Calculated refractive index and Debye temperature of crystals with the half-Heusler structure that contain germanium

The following data cover 7 crystals with the half-Heusler structure that contain germanium. For each crystal they give the refractive index and Debye temperature, calculated with PBEsol in VASP.

| crystal | long-wavelength refractive index | elastic Debye temperature (K) |
|---|---|---|
| TiNiGe | 4.7 | 494 |
| TiPdGe | 4.6 | 354 |
| TiPtGe | 4.4 | 325 |
| ZrPtGe | 4.2 | 312 |
| TaIrGe | 4.3 | 310 |
| HfPdGe | 4.3 | 299 |
| HfPtGe | 4.1 | 282 |

- The data show a tendency for the Debye temperature and the refractive index to move together. A crystal with a higher Debye temperature mostly has a higher refractive index.
- A counterexample is found in ZrPtGe and HfPdGe. With 312 K against 299 K, ZrPtGe has the higher Debye temperature. With 4.2 against 4.3, its refractive index is still lower than that of HfPdGe.
- Averaged over the 3 crystals that contain titanium, the refractive index is 4.6. For the rest of the table the mean is 4.2.
- A single element is replaced by the next one down its group in the series TiPtGe 4.4, ZrPtGe 4.2, HfPtGe 4.1. Each replacement lowers the refractive index.
- The refractive index ranges from 4.1 for HfPtGe to 4.7 for TiNiGe.